I run PET-MAD-S 1.6 calculations in UPET for 17 crystals that contain germanium, and the table shows the resulting formation energy, density and volume per atom. The mean atomic mass is taken from the formula, not from the calculations.

| crystal | structure | mean atomic mass (u) | formation energy (eV/atom) | density (g/cm³) | volume per atom (Å³) |
|---|---|---|---|---|---|
| HfTi2VSi4Ge4 | C222 | 60.7 | -0.38 | 6.730 | 14.970 |
| GePb2C | Cm | 124.8 | 0.90 | 8.472 | 24.454 |
| Ga5GePb2 | P3m1 | 104.5 | 0.10 | 6.962 | 24.914 |
| GeSn | Pmna | 95.7 | 0.07 | 5.497 | 28.900 |
| HfPdGe | P4/nmm | 119.2 | -0.32 | 10.839 | 18.258 |
| Hf6Ta2Si2GeC | C2 | 131.1 | -0.52 | 12.797 | 17.016 |
| La2InAu2Ge | P3m1 | 143.2 | -0.85 | 9.441 | 25.187 |
| HfSi2Ge2SnN8 | Pm | 43.6 | -0.68 | 5.556 | 13.036 |
| PdPtSiGe | Pmc2_1 | 100.6 | -0.52 | 10.690 | 15.620 |
| K3AuGe4 | Pmmn | 75.6 | -0.31 | 4.132 | 30.379 |
| Si4GeSn | P3m1 | 50.6 | 0.10 | 3.681 | 22.831 |
| SiGe2Sn | Imm2 | 73.0 | 0.07 | 4.847 | 25.014 |
| Si5Ge2C3 | R3m | 32.2 | 0.25 | 3.855 | 13.859 |
| Ba2MgInSiGe | Cm | 85.8 | -0.53 | 4.607 | 30.904 |
| PdRuSiGe | P2_1 | 77.1 | -0.45 | 9.210 | 13.893 |
| Ge3N4 | I-43d | 39.1 | -0.13 | 5.783 | 11.237 |
| W2SiGe3 | Amm2 | 102.3 | 0.04 | 11.637 | 14.595 |

On the whole, the mean atomic mass rises with the density: where the density is higher, the mean atomic mass tends to be higher too. Ge3N4 and K3AuGe4 go against this: Ge3N4 has the higher density (5.783 g/cm³ against 4.132 g/cm³), yet its mean atomic mass is lower, 39.1 u against 75.6 u. The lower density of K3AuGe4 comes from the room its atoms take up. They occupy 30.379 Å³ each, while those of Ge3N4 occupy 11.237 Å³, and this more than offsets the heavier atoms of K3AuGe4. Calculations of this kind cannot show that all of these crystals can be made. Some of them exist only on paper.